**Table of formation energy and band gap for crystals of space group Cmcm that contain indium**

Below you will find 12 crystals of space group Cmcm that contain indium, each with its formation energy and band gap as calculated in VASP 6.6.1 with r2SCAN.

| crystal | formation energy (eV/atom) | band gap (eV) |
|---|---|---|
| Al2In | 0.1762 | 0.00 |
| InSb | -0.0636 | 0.00 |
| GaIn3Te4 | -0.3724 | 0.27 |
| AlIn3Te4 | -0.4269 | 0.51 |
| Th3In5 | -0.4970 | 0.00 |
| CsInSe | -0.5922 | 0.15 |
| InI | -0.6593 | 1.52 |
| InPbI3 | -0.8097 | 2.21 |
| InCl | -0.9611 | 1.41 |
| Sc3AlInN5 | -1.5037 | 0.86 |
| CsInCl2 | -1.5443 | 1.74 |
| VInO4 | -2.3056 | 3.54 |

As a rough guide, the crystals whose band gap is larger are mostly the ones whose formation energy is lower. The tendency does not hold for GaIn3Te4 and Th3In5. Although GaIn3Te4 has a larger band gap (0.27 eV against 0.00 eV), its formation energy (-0.3724 eV/atom) is higher than that of Th3In5 (-0.4970 eV/atom).